Table of density and volume per atom for crystals of space group Pm

The table below gives the density and volume per atom of 9 crystals of space group Pm, which I calculated with MACE-MPA-0 in MACE 0.3.16. The mean atomic mass needs no calculation. I derived it from the formula of each crystal.

```
crystal     mean atomic mass (u)  density (g/cm³)  volume per atom (Å³)
Ti7CoSi8                      39              4.5                14.302
TaV2BiO10                     47              5.4                14.363
TiNi3Si3Ge                    48              5.9                13.354
AlGa2InP3N                    49              4.2                19.345
CaZnCd2O4                     49              5.1                15.996
CoNi2PtB4                     52              9.9                 8.701
MgIn2SnN4                     54              5.8                15.248
Ni3IrSiGe3                    77              9.2                13.919
CoPt2RuSi4                    83              9.7                14.119
```

Of all entries, AlGa2InP3N shows the largest volume per atom (19.345 Å³) and CoNi2PtB4 the smallest (8.701 Å³). Crystals with a higher density mostly have a smaller volume per atom. The tendency does not hold for MgIn2SnN4 and Ti7CoSi8. Although MgIn2SnN4 has the higher density, 5.8 g/cm³ compared with 4.5 g/cm³, its volume per atom of 15.248 Å³ is larger than the 14.302 Å³ of Ti7CoSi8. The mean atomic mass of MgIn2SnN4 is 54 u, compared with 39 u for Ti7CoSi8. Since density is mass per volume, this heavier average more than makes up for the larger volume per atom of MgIn2SnN4, and MgIn2SnN4 ends up the denser of the two. There is a further exception in my results. For CoPt2RuSi4 I obtain a density of 9.7 g/cm³ and a volume per atom of 14.119 Å³, whereas for TiNi3Si3Ge the values are 5.9 g/cm³ and 13.354 Å³. So CoPt2RuSi4 has the higher density, yet its volume per atom is larger than that of TiNi3Si3Ge. CoPt2RuSi4 is denser than TiNi3Si3Ge even though its volume per atom is larger. The reason is that its atoms are heavier on average, 83 u against 48 u, and density is the mean atomic mass divided by the volume per atom. Taking only the 3 crystals that contain nickel, the mean volume per atom is 11.991 Å³, compared with 15.562 Å³ for all other entries.